**Calculated maximum gap near the Fermi level and defect formation energy of point defects in crystals that contain indium**

The 11 point defects in crystals that contain indium below are listed with their maximum gap near the Fermi level and defect formation energy, computed by r2SCAN in VASP 6.6.1.

```
crystal     crystal structure                                                defect  max. gap near the Fermi level (eV)  defect formation energy (eV)
Ga3In4AsP6                 Cm      P-on-In antisite (site 3 of 4), cell of 28 atoms                                0.42                           2.6
In4SeS5                    C2      Se-on-S antisite (site 3 of 3), cell of 40 atoms                                0.72                           0.2
AlGa2InAs4              P-4m2  As vacancy (next to 2 Ga and 2 In), cell of 63 atoms                                0.56                           2.9
Ga3InO6                    Cm     In-on-Ga antisite (site 2 of 3), cell of 30 atoms                                2.52                           1.4
Al2InAs2P                P3m1     P-on-As antisite (next to 4 Al), cell of 54 atoms                                1.81                          −0.1
Ga3In2Sb5                  C2     In-on-Ga antisite (site 1 of 2), cell of 30 atoms                                0.26                           0.0
Al2Ga3InN6               P3m1                     Ar interstitial, cell of 37 atoms                                1.47                           7.2
In4PN3                  P-43m                     In interstitial, cell of 33 atoms                                0.84                           2.5
In2O3                    R-3c                           O vacancy, cell of 39 atoms                                1.39                           4.2
InAlN2                  I-42d                           N vacancy, cell of 31 atoms                                1.89                           3.7
AlIn2As3                I-4m2                     Al interstitial, cell of 31 atoms                                0.43                           3.4
```

Within this set, the defect formation energy gives no useful indication of the maximum gap near the Fermi level. Extremes of maximum gap near the Fermi level: maximum 2.52 eV (the In-on-Ga antisite in Ga3InO6), minimum 0.26 eV (the In-on-Ga antisite in Ga3In2Sb5).

Energies are for neutral defects. Atoms removed or added are exchanged with the pure elements.